**Calculated effective electron mass and band gap of crystals that contain selenium**

We calculate the effective electron mass and band gap of 14 crystals that contain selenium with r2SCAN+D3(BJ), using VASP 6.6.1, and collect the results in the table below. We take the crystal structures as relaxed with PBEsol and do not relax them again. The column for the mean atomic mass follows from each formula and needs no calculation.

| crystal | structure | electron mass (mₑ) | band gap (eV) | mean atomic mass (u) |
|---|---|---|---|---|
| Cd5HgSe4S2 | P3m1 | 0.1 | 0.6 | 95.22 |
| Al2GaInSe6 | R3 | 0.1 | 0.8 | 71.23 |
| Cd6TeSe5 | R3 | 0.1 | 1.1 | 99.74 |
| ZnCd5Se4S2 | P3m1 | 0.1 | 1.2 | 83.95 |
| MgCd5Se4S2 | P3m1 | 0.1 | 1.4 | 80.53 |
| MgZnSe2 | R3m | 0.2 | 2.3 | 61.91 |
| MgCd2SeS2 | I-4m2 | 0.2 | 1.9 | 65.37 |
| MgZn2SeS2 | I-4m2 | 0.2 | 2.6 | 49.69 |
| Cd5SnSe4S2 | P3m1 | 0.2 | 1.0 | 88.40 |
| Bi2SeCl2O | P-4m2 | 0.3 | 1.2 | 97.31 |
| CsInSe3 | P2_1/c | 0.5 | 1.8 | 96.93 |
| GeSeS | I2_12_12_1 | 0.5 | 2.0 | 61.22 |
| Ge2Se3S | C2 | 0.6 | 1.8 | 69.04 |
| Ge2SeS3 | C2 | 0.7 | 2.4 | 53.40 |

- Among the crystals, MgZn2SeS2 reaches the largest band gap with 2.6 eV, while Cd5HgSe4S2 shows the smallest band gap with 0.6 eV.
- Crystals with a larger band gap mostly have a lower mean atomic mass.
- A case that does not fit is the comparison of CsInSe3 (band gap 1.8 eV, mean atomic mass 96.93 u) with Al2GaInSe6 (band gap 0.8 eV, mean atomic mass 71.23 u), where the larger band gap is accompanied by a higher mean atomic mass.
- A further exception appears for Cd6TeSe5 and Cd5HgSe4S2. Although Cd6TeSe5 has the larger band gap, with 1.1 eV against 0.6 eV for Cd5HgSe4S2, the calculation gives Cd6TeSe5 a mean atomic mass of 99.74 u, which is higher than the 95.22 u of Cd5HgSe4S2.
- For the 6 crystals that contain cadmium, the mean band gap is 1.2 eV, compared with 1.9 eV for the rest.